**Point defects in crystals that contain aluminium: calculated outward shift of the neighbours, defect formation energy and maximum shift of a host atom**

Listed are 12 point defects in crystals that contain aluminium with their outward shift of the neighbours, defect formation energy and maximum shift of a host atom, as calculated by PET-OMAD-S in UPET.

| crystal | crystal structure | defect | mean outward shift of neighbours (Å) | defect formation energy (eV) | max. shift of a host atom (Å) |
|---|---|---|---|---|---|
| Al3Cu2 | C2/m | Al-on-Cu antisite, cell of 35 atoms | 0.04 | 0.873 | 0.15 |
| AlInSbN | P3m1 | In vacancy, cell of 35 atoms | 0.51 | 1.084 | 0.52 |
| TaNbAl6 | C2/m | Al vacancy (next to 8 Al, 3 Nb and 1 Ta), cell of 23 atoms | -0.04 | 2.129 | 0.10 |
| AlIn2Sb2As | P3m1 | In-on-Al antisite, cell of 24 atoms | 0.12 | 0.209 | 0.12 |
| Al2CuIr | Pmmm | Cu vacancy, −3% biaxial strain in the (100) plane, cell of 31 atoms | -0.03 | 0.393 | 0.06 |
| Nb3Al5 | Pmmm | Al vacancy (site 1 of 4), cell of 31 atoms | -0.03 | 2.055 | 0.08 |
| TiTaAl6 | Cmmm | Ti-on-Al antisite (site 3 of 3), +1.5% biaxial strain in the (001) plane, cell of 32 atoms | 0.01 | 0.414 | 0.06 |
| AlGa6P4N3 | R3m | N-on-P antisite (site 2 of 4), cell of 56 atoms | -0.27 | -0.265 | 0.37 |
| Ti4Nb3Al9 | P4/mmm | Ti-on-Al antisite (next to 8 Al and 4 Ti), cell of 32 atoms | 0.01 | -0.641 | 0.10 |
| Ti4AlInC2 | P-6m2 | Al vacancy, −1.5% biaxial strain in the (0001) plane, cell of 31 atoms | 0.00 | 2.527 | 0.03 |
| Al3Ag | Cu3Au type | Ag-on-Al antisite, cell of 32 atoms | 0.00 | -0.530 | 0.02 |
| Zr2Al3Au | R-3m | Au vacancy, cell of 47 atoms | -0.07 | 2.803 | 0.08 |

The maximum shift of a host atom and the outward shift of the neighbours do not appear to be related in any clear way here. At the ends of the range of the maximum shift of a host atom stand the In vacancy in AlInSbN (0.52 Å) and the Ag-on-Al antisite in Al3Ag (0.02 Å).